### Results for crystals of space group I-4m2 that contain phosphorus: lattice parameter a and effective hole mass

You'll find 10 crystals of space group I-4m2 that contain phosphorus listed below together with their lattice parameter a and effective hole mass, each calculated with LAK using VASP 6.6.1.

| crystal | a (Å) | hole mass (mₑ) |
|---|---|---|
| Al5As2P3 | 3.95 | 0.375 |
| Al3As2P | 4.00 | 0.316 |
| Ga2BP3 | 3.64 | 0.266 |
| Ga5AsP4 | 3.93 | 0.249 |
| Ga2In3P5 | 4.09 | 0.242 |
| In5AsP4 | 4.26 | 0.193 |
| Ga3As2P | 4.02 | 0.172 |
| Ga5As4P | 4.04 | 0.154 |
| In3As2P | 4.34 | 0.104 |
| In5As4P | 4.36 | 0.082 |

There is a general tendency for the effective hole mass to be smaller where the lattice parameter a is larger. The trend breaks down for Al5As2P3 and Ga2BP3. Although Al5As2P3 has the larger lattice parameter a of the two (3.95 Å and 3.64 Å), its effective hole mass is larger than that of Ga2BP3 (0.375 mₑ and 0.266 mₑ). Likewise, Al3As2P has a lattice parameter a of 4.00 Å and Ga5AsP4 one of 3.93 Å, so the lattice parameter a of Al3As2P is larger. Even so, the effective hole mass of Al3As2P (0.316 mₑ) is larger than that of Ga5AsP4 (0.249 mₑ). The 4 crystals that contain indium have a mean effective hole mass of 0.155 mₑ, compared with 0.255 mₑ for the rest.